### Table of density and volume per atom for crystals of space group P4/mmm

The table below lists density and volume per atom for 9 crystals of space group P4/mmm, calculated with optB88-vdW in VASP.

```
crystal  density (g/cm³)  volume per atom (Å³)
GaNi5P             8.031                11.643
K2BrCl             2.807                28.629
GaAu5P            13.946                18.465
MgZnSe2            5.114                20.101
Hf3TiN4           11.813                11.234
Cs2BrCl            4.282                36.951
In5Ag              7.421                25.434
CdHgO2            10.085                14.201
Rb2BrCl            3.702                32.104
```

At the top of the density range is GaAu5P with 13.946 g/cm³. At the bottom is K2BrCl with 2.807 g/cm³. Crystals with a higher density mostly have a smaller volume per atom.

Compare GaAu5P and GaNi5P: GaAu5P has the higher density (13.946 g/cm³, 8.031 g/cm³), yet its volume per atom of 18.465 Å³ is larger than that of GaNi5P, 11.643 Å³. GaAu5P is denser than GaNi5P despite its larger volume per atom. Its atoms have a mean mass of 155.1 u, compared with 56.3 u for GaNi5P, and that accounts for the difference. Cs2BrCl and K2BrCl also break the tendency. Cs2BrCl has the higher density of the two, 4.282 g/cm³ against 2.807 g/cm³, but its volume per atom of 36.951 Å³ is larger than the 28.629 Å³ of K2BrCl. With a mean atomic mass of 95.3 u against 48.4 u, the atoms of Cs2BrCl are heavier than those of K2BrCl. This more than compensates for its larger volume per atom and makes Cs2BrCl the denser crystal. Density increases steadily down the group: K2BrCl 2.807 g/cm³, Rb2BrCl 3.702 g/cm³, Cs2BrCl 4.282 g/cm³. Mean density is 3.597 g/cm³ for the 3 crystals that contain chlorine and 9.402 g/cm³ for the rest.